Minimum direct gaps of crystals that contain oxygen

Values of minimum direct gaps for 17 crystals that contain oxygen are given below. They were computed with VASP 6.6.1 using r2SCAN. All structures had been relaxed beforehand using PBE+D3(BJ). The column for mean atomic mass is computed from the formula alone.

```
crystal	structure	mean atomic mass (u)	minimum direct gap (eV)
InBiO2	P4mm	88.95	0.249
P2TeO8	Pnnm	28.87	0.529
CaLi2ZrO4	P-3m1	26.15	0.646
ZnO	P4_2/mnm	40.69	1.189
WO2	R3m	71.95	1.647
MgZnSn2O4	P4mm	48.89	1.741
ZnSnO2	P4mm	54.02	2.068
MgAl2SiO6	P-3m1	20.23	2.071
PbO	Pmn2_1	111.60	2.179
SnO	Pmn2_1	67.35	2.203
MgSnO2	P4mm	43.75	2.314
VOF3	Pnc2	24.79	2.438
PbO	Pbcm	111.60	2.649
Al2SbAsO8	P222	31.55	3.096
YIO	P4/nmm	77.27	4.172
ZrO2	CdI2 type	41.07	4.881
AlClO	Pmmn	26.14	6.853
```

- The largest minimum direct gap in the table is that of AlClO (6.853 eV), the smallest that of InBiO2 (0.249 eV).
- There is no evident relation between mean atomic mass and minimum direct gap among these crystals.
- For CaLi2ZrO4 and AlClO, mean atomic mass is nearly the same, 26.15 u and 26.14 u. Minimum direct gap, at 0.646 eV and 6.853 eV, is clearly different.